The table below lists the calculated density, mean nearest-neighbour distance and formation energy of 10 crystals that contain titanium, obtained with MACE-MPA-0+D3(BJ) in MACE 0.3.16. Note on the columns: the mean atomic mass is derived from the formula, not from the calculations.

| crystal | structure | density (g/cm³) | mean nearest-neighbour distance (Å) | formation energy (eV/atom) | mean atomic mass (u) |
|---|---|---|---|---|---|
| Zr3TiO8 | P-4m2 | 5.574 | 2.0423 | −3.4049 | 37 |
| TiSi2O6 | C222 | 2.348 | 1.6426 | −3.0104 | 22 |
| BaHfTiSnO6 | F-43m | 7.175 | 2.1679 | −3.0030 | 58 |
| TiZnO3 | R3c | 5.133 | 1.8987 | −2.5471 | 32 |
| Zr2HfTiS6O2 | C2 | 4.043 | 2.2206 | −1.7478 | 53 |
| ZrHfTi2Se8 | Pm | 6.496 | 2.6220 | −1.1541 | 83 |
| Ti3GeO8 | Cmmm | 4.655 | 1.9287 | −2.8681 | 29 |
| HfTiO4 | P2_1/c | 7.005 | 1.9779 | −3.4655 | 48 |
| HfTiO4 | P2/c | 6.284 | 1.9562 | −3.4788 | 48 |
| BaSrHfTiO6 | Pmmm | 6.804 | 2.1686 | −3.4708 | 55 |

Looking down the table, the crystals with a higher mean atomic mass mostly show a larger mean nearest-neighbour distance as well. BaHfTiSnO6 does not fit this tendency: its mean atomic mass is higher than that of Zr2HfTiS6O2 (58 u against 53 u), yet its mean nearest-neighbour distance is smaller (2.1679 Å against 2.2206 Å).